# Computed density and mean nearest-neighbour distance for crystals of space group R-3m

The table lists 18 crystals of space group R-3m with their density and mean nearest-neighbour distance. All values were calculated with PBE+D4 in CP2K.

| crystal | density (g/cm³) | mean nearest-neighbour distance (Å) |
|---|---|---|
| RbNaF2 | 3.399 | 2.55 |
| LiAlO2 | 3.403 | 1.96 |
| As | 5.957 | 2.54 |
| BaHgCl2F2 | 4.731 | 2.44 |
| KBiS2 | 4.818 | 2.93 |
| MgSiN2 | 3.940 | 1.99 |
| ZnAg | 9.150 | 2.77 |
| GaS | 3.994 | 2.34 |
| BaMgSe2 | 4.838 | 2.93 |
| S | 3.231 | 2.54 |
| GaInAs2 | 6.653 | 2.71 |
| Bi8Te9 | 8.066 | 3.12 |
| BaCdCl2F2 | 3.971 | 2.51 |
| CsNaF2 | 3.989 | 2.64 |
| Bi2Te2Se | 7.842 | 3.06 |
| KNaF2 | 2.577 | 2.48 |
| CdCl2 | 4.002 | 2.67 |
| Sb2Te2Se | 6.360 | 3.00 |

The density is highest for ZnAg (9.150 g/cm³) and lowest for KNaF2 (2.577 g/cm³). In general, a higher density goes with a larger mean nearest-neighbour distance. Compare BaHgCl2F2 with RbNaF2. The density is 4.731 g/cm³ for BaHgCl2F2 and 3.399 g/cm³ for RbNaF2. The mean nearest-neighbour distance is 2.44 Å for BaHgCl2F2 and 2.55 Å for RbNaF2, so it is smaller for the crystal with the higher density. GaS and S also break the trend. GaS has the higher density (3.994 g/cm³ against 3.231 g/cm³), but its mean nearest-neighbour distance is smaller (2.34 Å against 2.54 Å). The mean density is 7.423 g/cm³ for the 3 crystals that contain tellurium, and 4.577 g/cm³ for the others. Compare MgSiN2 (density 3.940 g/cm³, mean nearest-neighbour distance 1.99 Å) with BaCdCl2F2 (density 3.971 g/cm³, mean nearest-neighbour distance 2.51 Å). The densities nearly match, the mean nearest-neighbour distances do not.